**Computed formation energy, elastic constant C44 and Poisson's ratio of some crystals that contain sodium**

For 7 crystals that contain sodium, the following table gives the formation energy, elastic constant C44 and Poisson's ratio. All values were calculated with LDA, using SIESTA.

```
crystal            formation energy (eV/atom)  C44 (GPa)  Poisson's ratio
Ba2NaBrO6 (Fm-3m)                       -1.90       64.8             0.24
NaLi5P2 (P3m1)                          -0.67       24.1             0.19
Na3P (P6_3/mmc)                         -0.40       12.9             0.25
CsNa2Bi (Heusler)                       -0.47        9.1             0.26
CsNa2Sb (Heusler)                       -0.50        8.2             0.28
CsNa2As (Heusler)                       -0.42        3.6             0.36
CsNa2P (Heusler)                        -0.30        0.7             0.41
```

Crystals with a higher formation energy mostly have a lower elastic constant C44. Not every pair fits, however. For Na3P and CsNa2Sb the formation energy is -0.40 eV/atom and -0.50 eV/atom, and the elastic constant C44 is 12.9 GPa and 8.2 GPa, so the higher formation energy here goes with the higher elastic constant C44. Along CsNa2P -0.30 eV/atom, CsNa2As -0.42 eV/atom, CsNa2Sb -0.50 eV/atom, CsNa2Bi -0.47 eV/atom, where one element moves down its group while the rest stay the same, the formation energy follows no consistent direction.